## Crystals that contain oxygen with their calculated minimum direct gap and mean nearest-neighbour distance

Below are 18 crystals that contain oxygen with their minimum direct gap and mean nearest-neighbour distance. The values come from optB88-vdW calculations run in SIESTA 5.4.2.

\begin{tabular}{lrr}
\hline
crystal & minimum direct gap (eV) & mean nearest-neighbour distance (Å) \\
\hline
CuAgO (P4\_322) & 0.2 & 1.94 \\
LaNbO4 (C2/c) & 3.7 & 1.99 \\
LaTaO4 (Cmmm) & 2.6 & 2.07 \\
BaSrTi2O6 (Fm-3m) & 1.8 & 2.15 \\
K3NaS2O8 (P-3m1) & 5.5 & 1.82 \\
AlIn2Cu3O6 (C2/m) & 1.1 & 1.92 \\
BaSn3Pb2O9 (P4/mmm) & 0.8 & 2.25 \\
HfTi3O8 (C2/m) & 1.9 & 1.98 \\
TiSiO4 (Cmmm) & 1.1 & 1.84 \\
Hf2TiO6 (C222) & 4.4 & 1.88 \\
NbVO5 (Cm) & 1.9 & 1.78 \\
K2SrTa2O7 (I4/mmm) & 2.5 & 2.15 \\
Sr2LaNbO6 (Fm-3m) & 3.0 & 2.24 \\
LiNbO3 (R-3) & 3.8 & 1.95 \\
SrH4O3 (Pmc2\_1) & 4.4 & 1.21 \\
Rb2TaNbO6 (P4/mmm) & 1.8 & 2.19 \\
MgO (rock salt) & 4.5 & 2.13 \\
CaHfTa2O8 (P2) & 4.0 & 1.98 \\
\hline
\end{tabular}

Knowing the minimum direct gap of a crystal here says little about its mean nearest-neighbour distance. At one end of the minimum direct gap column stands K3NaS2O8 with 5.5 eV. At the other end stands CuAgO with 0.2 eV.